### Crystals of space group P4/mmm: calculated maximum zone-centre phonon frequency without LO shift and mean nearest-neighbour distance

For 17 crystals of space group P4/mmm, the maximum zone-centre phonon frequency without LO shift and mean nearest-neighbour distance were calculated with optB88-vdW using SIESTA, and the results are given below.

\begin{tabular}{lrr}
\hline
crystal & max. phonon at Γ, no LO shift (cm⁻¹) & mean nearest-neighbour distance (Å) \\
\hline
NaBi & 164.54 & 3.445 \\
NaPb & 167.22 & 3.433 \\
NaSb & 178.85 & 3.323 \\
La2TlCdAg4 & 143.18 & 3.114 \\
La2MgCdAg4 & 185.43 & 3.112 \\
NaAs & 223.43 & 3.041 \\
NaYAsBr & 193.75 & 2.890 \\
La2PN & 264.82 & 2.867 \\
TaNbIr2 & 222.51 & 2.805 \\
Li2PbAsN & 527.69 & 2.338 \\
ScInN2 & 495.81 & 2.307 \\
HfGeN2 & 400.72 & 2.295 \\
ZrHfN2 & 498.86 & 2.289 \\
Rb2Sn2O5 & 643.34 & 2.262 \\
ZrTiCN & 633.86 & 2.242 \\
HfTiCN & 634.35 & 2.225 \\
TiMoCN & 577.54 & 2.154 \\
\hline
\end{tabular}

- The maximum zone-centre phonon frequency without LO shift ranges from 143.18 cm⁻¹ for La2TlCdAg4 to 643.34 cm⁻¹ for Rb2Sn2O5.
- In this table, the maximum zone-centre phonon frequency without LO shift tends to fall as the mean nearest-neighbour distance rises.
- Against this tendency, Rb2Sn2O5 combines a larger mean nearest-neighbour distance than TiMoCN (2.262 Å against 2.154 Å) with a maximum zone-centre phonon frequency without LO shift that is higher (643.34 cm⁻¹ against 577.54 cm⁻¹).
- For the 3 crystals that contain carbon, the mean maximum zone-centre phonon frequency without LO shift comes to 615.25 cm⁻¹. The remaining crystals average 307.87 cm⁻¹.